The table below gives the calculated volume per atom and density of 6 crystals that contain niobium, obtained with PBE+D3(BJ) in GPAW 26.7.0.

```
crystal             volume per atom (Å³)  density (g/cm³)
NbFeS4 (P-6m2)                    17.162             4.47
Ta3NbS8 (Pmm2)                    18.340             6.73
NbSbH8 (C2/m)                      7.546             4.90
Nb4Te2Se3S3 (P3m1)                21.177             6.27
NaNbSb2O6 (P4mm)                  14.415             5.25
TiNbW2S8 (P3m1)                   17.882             5.92
```

Of these crystals, Ta3NbS8 has the highest density, at 6.73 g/cm³, whilst NbFeS4 has the lowest density, at 4.47 g/cm³. In most cases a crystal with a larger volume per atom also has a higher density. The tendency does not hold for NbFeS4 against NbSbH8: the volume per atom is larger for NbFeS4 (17.162 Å³ against 7.546 Å³), whereas its density is lower (4.47 g/cm³ against 4.90 g/cm³). Dividing the mean atomic mass (in u) by the volume per atom (in Å³) and multiplying by 1.6605 gives the density in g/cm³.